Using UPET with PET-OMat-S, we computed the mean nearest-neighbour distance and density of 16 crystals of space group P-62m. The table gives the values. The mean atomic mass needed no calculation beyond the formula.

| crystal | mean nearest-neighbour distance (Å) | density (g/cm³) | mean atomic mass (u) |
|---|---|---|---|
| LiS | 2.363 | 1.929 | 20 |
| Ni6Si2C | 2.194 | 7.641 | 47 |
| Ni2P | 2.243 | 7.395 | 49 |
| NbN | 2.105 | 7.554 | 53 |
| Fe6SiGe2 | 2.377 | 7.611 | 56 |
| AlCu5 | 2.582 | 7.815 | 57 |
| ScFeGe | 2.583 | 6.002 | 58 |
| NiMoP | 2.295 | 8.327 | 62 |
| BaCl2 | 3.184 | 3.792 | 69 |
| HfAlNi | 2.564 | 9.362 | 88 |
| TiOsP | 2.460 | 10.595 | 90 |
| AlAg5 | 2.871 | 9.018 | 94 |
| Zr6MnTe2 | 2.828 | 7.407 | 95 |
| HfOsSi | 2.579 | 13.901 | 132 |
| PrPtSn | 2.957 | 10.638 | 152 |
| AlAu5 | 2.858 | 16.018 | 169 |

In most cases, the crystals with the higher mean atomic mass also showed the higher density. The trend did not hold for BaCl2 and Ni6Si2C: BaCl2 had the higher mean atomic mass (69 u, against 47 u for Ni6Si2C), but its density, 3.792 g/cm³, was lower than that of Ni6Si2C, 7.641 g/cm³. Although the atoms of BaCl2 were heavier, it was the less dense of the two, because they took up more room: 30.39 Å³ per atom against 10.15 Å³ for Ni6Si2C. The trend also failed for Zr6MnTe2 and NiMoP. Although Zr6MnTe2 had a higher mean atomic mass than NiMoP (95 u vs. 62 u), the density of Zr6MnTe2 (7.407 g/cm³) was lower than that of NiMoP (8.327 g/cm³). Zr6MnTe2 came out less dense than NiMoP despite its heavier atoms. The reason was its larger volume per atom, 21.36 Å³ compared with 12.34 Å³.